## Calculated mean nearest-neighbour distance and surface energy of films with (010) faces

For 9 films with (010) faces, the mean nearest-neighbour distance and surface energy come from calculations with PET-OMAD-S in UPET 0.3.1. The table collects them.

```
crystal	crystal structure	film	mean nearest-neighbour distance (Å)	surface energy (J/m²)
Ga2Se3(010)	Cc	5.8 Å	2.3495	0.4
GaInAs2(010)	Cm	10.4 Å	2.4926	0.6
AlGa3As2P2(010)	Cm	5.9 Å	2.3663	0.8
HfTa2C3(010)	Immm	9.0 Å	2.1705	1.7
TaNO(010)	P2_1/c	10.1 Å	1.9837	3.2
Si2GeN4(010)	P2_1/m	7.5 Å	1.7061	2.5
Zn2Cd2TeSe3(010)	Cm	8.4 Å	2.4829	0.2
ZnBeHgTe3(010)	Cm	6.4 Å	2.4968	0.3
HfTa2Nb2C5(010)	Imm2	9.0 Å	2.1581	1.6
```

The surface energy and the mean nearest-neighbour distance tend to move in opposite directions. A higher surface energy usually comes with a smaller mean nearest-neighbour distance. An exception to the trend: GaInAs2(010) has a higher surface energy than Ga2Se3(010) (0.6 J/m² against 0.4 J/m²), but a larger mean nearest-neighbour distance (2.4926 Å against 2.3495 Å). At the top of the range in surface energy is TaNO(010), with 3.2 J/m². At the bottom is Zn2Cd2TeSe3(010), with 0.2 J/m². The mean surface energy is 2.2 J/m² for the 3 crystals that contain tantalum, and 0.8 J/m² for the others.